### Table of volume per atom, formation energy and minimum optical phonon frequency for crystals of space group I422

This page collects calculated volume per atom, formation energy and minimum optical phonon frequency for 7 crystals of space group I422. The calculations used PET-MAD-S 1.6 in UPET 0.3.1. The mean atomic mass is not a calculated result. It follows from the formula.

| crystal | mean atomic mass (u) | volume per atom (Å³) | formation energy (eV/atom) | min. optical phonon at Γ (cm⁻¹) |
|---|---|---|---|---|
| Sb2Se8I | 91.11 | 29.1 | 0.07 | -82.7 |
| In4CuAg | 105.12 | 21.0 | -0.01 | 49.3 |
| GaIn3Te4 | 115.57 | 32.2 | -0.33 | -53.0 |
| Al4CuIr | 60.62 | 15.1 | -0.46 | 144.3 |
| V2Se8I | 78.23 | 26.9 | -0.50 | 30.2 |
| Nb2Se8I | 85.86 | 27.9 | -0.66 | 35.2 |
| CsKH2F4 | 31.25 | 16.2 | -2.40 | -27.3 |

In this table, mean atomic mass and volume per atom tend to rise together. The tendency does not hold for In4CuAg compared with Nb2Se8I. In4CuAg has the higher mean atomic mass, 105.12 u against 85.86 u. Its volume per atom of 21.0 Å³ is still smaller than the 27.9 Å³ of Nb2Se8I. The table follows the usual convention of writing imaginary phonon frequencies as negative values. A structure with such a frequency is not stable in this form.